# Comparing basal-plane phonon-limited resistivity at 300 K and maximum zone-centre phonon frequency without LO shift across crystals of space group P4/mbm

The table below gives the basal-plane phonon-limited resistivity at 300 K and maximum zone-centre phonon frequency without LO shift for 8 crystals of space group P4/mbm. All numbers come from PBEsol calculations run in the unnamed code.

```
crystal	basal-plane phonon-limited resistivity at 300 K (μΩ cm)	max. phonon at Γ, no LO shift (cm⁻¹)
TiTa2Si2	28.6	496.7
Ti2WSi2	30.2	495.1
TiNb2Si2	32.3	486.9
Ti2TaSi2	19.1	477.9
Zr2WSi2	35.0	449.9
Zr2NbSi2	13.5	441.0
Zr2TaSi2	13.8	440.4
Zr2TiSi2	44.8	429.1
```

TiTa2Si2 has a maximum zone-centre phonon frequency without LO shift of 496.7 cm⁻¹. This is the highest maximum zone-centre phonon frequency without LO shift in the table. Zr2TiSi2 has the lowest maximum zone-centre phonon frequency without LO shift, at 429.1 cm⁻¹. The basal-plane phonon-limited resistivity at 300 K does not show a clear connection to the maximum zone-centre phonon frequency without LO shift here. I split the table into two groups. The 4 crystals that contain zirconium have a mean maximum zone-centre phonon frequency without LO shift of 440.1 cm⁻¹. For the rest, the mean is 489.1 cm⁻¹.